Table of films with (10-10) faces that contain phosphorus with band gap and surface energy

Below are 9 films with (10-10) faces that contain phosphorus. Their band gap and surface energy were calculated with PBEsol. The program was VASP.

| crystal | crystal structure | film | band gap (eV) | surface energy (J/m²) |
|---|---|---|---|---|
| AlIn2P3(10-10) | P-3m1 | 6.5 Å | 0.00 | 0.64 |
| InP(10-10) | wurtzite | 14.4 Å | 0.92 | 0.59 |
| AlP(10-10) | wurtzite | 6.7 Å | 1.74 | 0.85 |
| In6PN5(10-10) | P31m | 10.9 Å | 0.42 | 1.30 |
| CaLiP(10-10) | P-62m | 6.0 Å | 0.74 | 1.10 |
| HfMoP(10-10) | P-62m | 17.8 Å | 0.00 | 2.53 |
| Ga3As2P(10-10) | P6_3mc | 10.2 Å | 0.94 | 0.63 |
| ZrRuP(10-10) | P-62m | 22.2 Å | 0.00 | 2.59 |
| Ni3Mo2P(10-10) | P6_3/mmc | 8.1 Å | 0.00 | 2.86 |

AlIn2P3(10-10) and Ga3As2P(10-10) have nearly the same surface energy: 0.64 J/m² and 0.63 J/m². Their band gaps differ clearly: 0.00 eV and 0.94 eV. As a rule, a higher surface energy goes with a smaller band gap in this table. The tendency does not hold for In6PN5(10-10) and AlIn2P3(10-10). The surface energy of In6PN5(10-10) is 1.30 J/m², that of AlIn2P3(10-10) is 0.64 J/m². The band gap of In6PN5(10-10) is 0.42 eV, that of AlIn2P3(10-10) is 0.00 eV, so it is larger for In6PN5(10-10).